Below are the product of resistivity and mean free path and density of states near the Fermi level of 9 crystals that contain tantalum. The calculations used PBEsol as implemented in VASP.

```
crystal             resistivity × mean free path (×10⁻¹⁶ Ω m²)  DOS within 0.2 eV of the Fermi level (states/eV per atom)
TaCoNiSi2 (I-4m2)                                       29.150                                                       0.64
TaNbMoP3 (P-6)                                          15.087                                                       0.42
TaMo2CN2 (P-6m2)                                        13.074                                                       0.31
TaWMo2 (Cmm2)                                            8.989                                                       0.43
TiTa2C3 (P-3m1)                                          8.745                                                       0.31
HfTaMo4 (Cmmm)                                           8.722                                                       0.51
TiTa2C3 (Immm)                                           8.696                                                       0.30
TaPt3 (Cu3Au type)                                       8.151                                                       1.26
TaNbMo2 (P4/mmm)                                         6.601                                                       0.59
```

In this table the product of resistivity and mean free path and the density of states near the Fermi level show no clear relation. Of all entries, TaCoNiSi2 has the largest product of resistivity and mean free path (29.150 ×10⁻¹⁶ Ω m²) and TaNbMo2 the smallest product of resistivity and mean free path (6.601 ×10⁻¹⁶ Ω m²).